Using UPET 0.3.1 at the PET-MAD-S 1.6 level, we obtain the formation energy and mean nearest-neighbour distance for 12 crystals of space group Amm2. The table below summarizes them.

```
crystal,formation energy (eV/atom),mean nearest-neighbour distance (Å)
AlGa3Sb4,-0.24,2.6611
MgHg3S4,-0.58,2.5138
Na2LiS3,-1.01,2.4558
CaLaAuSi3,-0.72,2.6385
MgRu6As2P2,-0.43,2.4235
Al2GaInAsP3,-0.56,2.4020
Mg5ZnBiAsP2,-0.43,2.5002
RuMo,0.18,2.6628
PdPtGe,-0.47,2.5198
MgZn3S4,-1.17,2.3466
Pt3Ru7,0.04,2.6694
MgCd3S4,-1.04,2.4976
```

The table shows a general tendency for the mean nearest-neighbour distance to rise as the formation energy rises. Compare MgRu6As2P2 with CaLaAuSi3. The formation energy of MgRu6As2P2 is higher (−0.43 eV/atom against −0.72 eV/atom), while its mean nearest-neighbour distance is smaller (2.4235 Å against 2.6385 Å). The 4 crystals that contain sulfur have a mean formation energy of −0.95 eV/atom, the others one of −0.33 eV/atom. The series MgZn3S4 −1.17 eV/atom, MgCd3S4 −1.04 eV/atom, MgHg3S4 −0.58 eV/atom changes only one element, moving down its group, and the formation energy grows at each step. Such calculations do not establish that all of these crystals can be made, and some of them have so far appeared only on paper.